**How strontium-doped crystals differ in substitution energy, density of states near the Fermi level and distance to the site's neighbours**

Calculations with r2SCAN in VASP 6.6.1 give the substitution energy, density of states near the Fermi level and distance to the site's neighbours of 10 strontium-doped crystals, collected in the table below.

```
crystal   crystal structure                      defect  substitution energy (eV)  DOS within 0.4 eV of the Fermi level (states/eV per atom)  mean distance to neighbours (Å)
ThSc3As4              Pm-3m  Sr-doped, cell of 32 atoms                     0.888                                                      0.202                            2.860
CaPtSi3                I4mm  Sr-doped, cell of 25 atoms                     0.001                                                      0.270                            3.277
LaSi2              I4_1/amd  Sr-doped, cell of 30 atoms                     0.862                                                      0.407                            3.270
LuAl2           cubic Laves  Sr-doped, cell of 24 atoms                     1.317                                                      0.446                            3.316
LaRu2P2              I4/mmm  Sr-doped, cell of 25 atoms                     0.663                                                      0.448                            3.347
CaPd2Ge2             I4/mmm  Sr-doped, cell of 25 atoms                     0.039                                                      0.496                            3.336
LaY3Se4               Pm-3m  Sr-doped, cell of 32 atoms                    −0.024                                                      0.501                            2.916
LaSn3            Cu3Au type  Sr-doped, cell of 32 atoms                     0.853                                                      0.520                            3.402
BaFe2AsP               I4mm  Sr-doped, cell of 25 atoms                     0.230                                                      0.637                            3.629
Rb                      bcc  Sr-doped, cell of 32 atoms                     0.514                                                      0.879                            4.837
```

By and large, the larger the distance to the site's neighbours, the higher the density of states near the Fermi level. Not every pair fits. With a distance to the site's neighbours of 3.316 Å, Sr-doped LuAl2 is ahead of Sr-doped LaY3Se4 at 2.916 Å, but its density of states near the Fermi level of 0.446 states/eV per atom is lower than the 0.501 states/eV per atom of Sr-doped LaY3Se4. Take Sr-doped ThSc3As4 and Sr-doped LaY3Se4. Their distances to the site's neighbours almost coincide at 2.860 Å and 2.916 Å, but their densities of states near the Fermi level, 0.202 states/eV per atom and 0.501 states/eV per atom, are clearly apart. In these figures, the defects carry no charge, and atoms are exchanged with the pure elements.